We ran PBE calculations in the unnamed plane-wave code for 15 crystals that contain indium and report their density, volume per atom and bulk modulus in the following table.

```
crystal	structure	density (g/cm³)	volume per atom (Å³)	bulk modulus (GPa)
InMo7	Im-3m	10.0	16.323	230.9
YIn3N4	Cmmm	7.5	13.477	155.8
GaInN2	Cm	6.4	13.811	142.0
AlInO3	C2/m	5.2	12.201	141.5
GaIn2N3	Cm	6.5	14.529	134.0
Al2In2CoAu	R-3m	7.5	20.024	73.4
AlIn2AsP2	P3m1	4.3	25.416	61.5
Ga2InAs3	I-4m2	5.2	25.620	55.9
In3As2P	Imm2	5.1	28.505	51.9
AlInSbAs	P3m1	4.7	29.797	48.5
AlIn3Sb2P2	Cm	4.8	29.542	48.1
InSb	P4/mmm	7.1	27.791	45.2
InAgSe2	I-42d	5.5	28.950	44.7
Mg2InSn	Cmmm	4.9	23.870	42.5
InPb	R-3m	8.9	29.980	37.5
```

The highest bulk modulus belongs to InMo7, at 230.9 GPa. The lowest belongs to InPb, at 37.5 GPa. In most cases, the crystal with the higher bulk modulus has the smaller volume per atom. Compare In3As2P and Mg2InSn: In3As2P has a higher bulk modulus, 51.9 GPa against 42.5 GPa, and still its volume per atom of 28.505 Å³ is larger than the 23.870 Å³ of Mg2InSn. If we take only the 3 crystals that contain nitrogen, the mean bulk modulus is 143.9 GPa, compared with 73.5 GPa for the remaining ones.